The table lists the shear modulus, mean nearest-neighbour distance and longitudinal speed of sound of 10 crystals of space group P-43m, calculated with PET-MAD-S 1.6 in UPET.

```
crystal   shear modulus (GPa)  mean nearest-neighbour distance (Å)  longitudinal speed of sound (km/s)
Cd4Se3S                    15                                2.597                                 3.7
Si7Sn                      47                                2.402                                 6.9
Y4P2S3                     12                                2.674                                 4.7
Hg3PbS4                     4                                2.613                                 2.8
Ga4AsN3                    80                                2.055                                 6.4
Al4As3P                    42                                2.420                                 6.1
Sr4H3F5                    34                                2.506                                 5.2
Sn5C3                      41                                2.325                                 4.7
Cu3AgBr4                    6                                2.484                                 3.2
NbCu3S4                    27                                2.327                                 4.3
```

The largest mean nearest-neighbour distance in the table belongs to Y4P2S3, at 2.674 Å, and the smallest to Ga4AsN3, at 2.055 Å. The mean nearest-neighbour distance and the shear modulus tend to move in opposite directions: a larger mean nearest-neighbour distance usually goes with a lower shear modulus. Cd4Se3S and Cu3AgBr4 go against this tendency. The mean nearest-neighbour distance of Cd4Se3S is larger (2.597 Å against 2.484 Å), yet its shear modulus is higher: 15 GPa against 6 GPa.